Mean nearest-neighbour distance and density of crystals of space group R3m

Calculated mean nearest-neighbour distance and density are tabulated for 15 crystals of space group R3m. Calculations were done with PBE+D3(BJ) in CP2K. The mean atomic mass is given by the chemical formula alone and was not calculated.

```
crystal	mean atomic mass (u)	mean nearest-neighbour distance (Å)	density (g/cm³)
Cs2ZnSeSO6	49	1.973	4.6
Al2PN	25	2.024	2.8
MgZn2Cd2O5	46	2.042	5.5
Ga2PN	46	2.079	4.8
Hg2NF	109	2.264	9.1
In2PN	69	2.287	5.5
Al2SeS	41	2.384	3.0
AlGaSbAs	73	2.522	4.7
Cd2SeS	84	2.572	5.2
In7As2P5	79	2.574	4.9
BiS3	76	2.581	5.2
Cd2AsCl	84	2.625	4.7
ZnPbTeSe	120	2.650	5.9
HgCdTe2	142	2.842	6.7
Sb2Te2Se	116	2.973	6.4
```

Of all entries, Sb2Te2Se has the largest mean nearest-neighbour distance (2.973 Å) and Cs2ZnSeSO6 the smallest (1.973 Å). A larger mean nearest-neighbour distance mostly goes with a higher mean atomic mass here. The trend is not followed by BiS3 and Hg2NF. The mean nearest-neighbour distance of BiS3 is larger (2.581 Å, against 2.264 Å for Hg2NF), while the mean atomic mass of BiS3, at 76 u, is lower than the 109 u of Hg2NF. A further exception is found for Al2SeS and Cs2ZnSeSO6: Al2SeS has the larger mean nearest-neighbour distance (2.384 Å against 1.973 Å), yet its mean atomic mass is lower than that of Cs2ZnSeSO6 (41 u against 49 u). For the series Al2PN 2.024 Å, Ga2PN 2.079 Å, In2PN 2.287 Å, one element is replaced by the next heavier member of its group each time. The mean nearest-neighbour distance rises at every step.